The data set covers 6 crystals of space group Ibam. For each of them it gives the volume per atom, maximum zone-centre phonon frequency without LO shift and lattice parameter c, calculated with PBE+D3(BJ) using GPAW 26.7.0.

| crystal | volume per atom (Å³) | max. phonon at Γ, no LO shift (cm⁻¹) | c (Å) |
|---|---|---|---|
| SiTe2 | 31.7 | 396 | 6.339 |
| BeI2 | 33.4 | 499 | 5.977 |
| SiS2 | 23.6 | 614 | 5.532 |
| BeBr2 | 26.5 | 593 | 5.517 |
| BeCl2 | 22.0 | 692 | 5.208 |
| BeF2 | 11.5 | 1059 | 4.432 |

- At the top end of the volume per atom range stands BeI2 with 33.4 Å³. The bottom end is BeF2 with 11.5 Å³.
- As a tendency, volume per atom drops as maximum zone-centre phonon frequency without LO shift grows. Entries with a higher maximum zone-centre phonon frequency without LO shift generally show a smaller volume per atom.
- For BeI2 and SiTe2 the tendency is reversed: maximum zone-centre phonon frequency without LO shift 499 cm⁻¹ against 396 cm⁻¹, volume per atom 33.4 Å³ against 31.7 Å³, so BeI2 has the higher maximum zone-centre phonon frequency without LO shift but the larger volume per atom.